Each row of the table is one of 13 crystals that contain manganese, and the columns give the net spin moment per atom, volume per atom and formation energy. These values were obtained by calculation with PBE in VASP 6.6.1.

| crystal | net moment per atom (μB) | volume per atom (Å³) | formation energy (eV/atom) |
|---|---|---|---|
| MnFe4Co6Ni5 (Fmmm) | 1.625 | 11.21 | −0.008 |
| Mn10Si3Ge3 (P-62m) | 1.558 | 13.02 | −0.194 |
| LuMn6Pb6 (P6/mmm) | 1.445 | 20.70 | 0.253 |
| YMn4In2Ni5 (P4/mbm) | 1.235 | 14.94 | −0.075 |
| MnCoAs (Pnma) | 1.037 | 12.88 | −0.264 |
| MnNiPI (P3m1) | 0.760 | 18.43 | −0.098 |
| Mn2FeAs3 (Pm) | 0.637 | 14.03 | −0.235 |
| Y2MnFeO6 (P4/mmm) | 0.600 | 10.91 | −2.319 |
| Hf9Mn6In14Co (Fm-3m) | 0.175 | 20.04 | −0.078 |
| Zr9Mn4P (Cmcm) | 0.024 | 18.74 | −0.253 |
| Zr6Mn7Ga8Ge8 (I4/mmm) | 0.017 | 16.08 | −0.334 |
| La6Mn4Pd13 (Im-3m) | 0.000 | 20.59 | −0.612 |
| La2MnGa10 (I4/mmm) | 0.000 | 19.93 | −0.397 |

A crystal with a higher formation energy will, more often than not, also have a larger net spin moment per atom. Not every pair follows this rule. Hf9Mn6In14Co has a higher formation energy than MnCoAs (−0.078 eV/atom against −0.264 eV/atom), yet its net spin moment per atom is smaller: 0.175 μB against 1.037 μB.

The highest formation energy belongs to LuMn6Pb6 (0.253 eV/atom), the lowest to Y2MnFeO6 (−2.319 eV/atom). A mean formation energy of −0.854 eV/atom for the 3 crystals that contain iron stands against −0.205 eV/atom for all the others.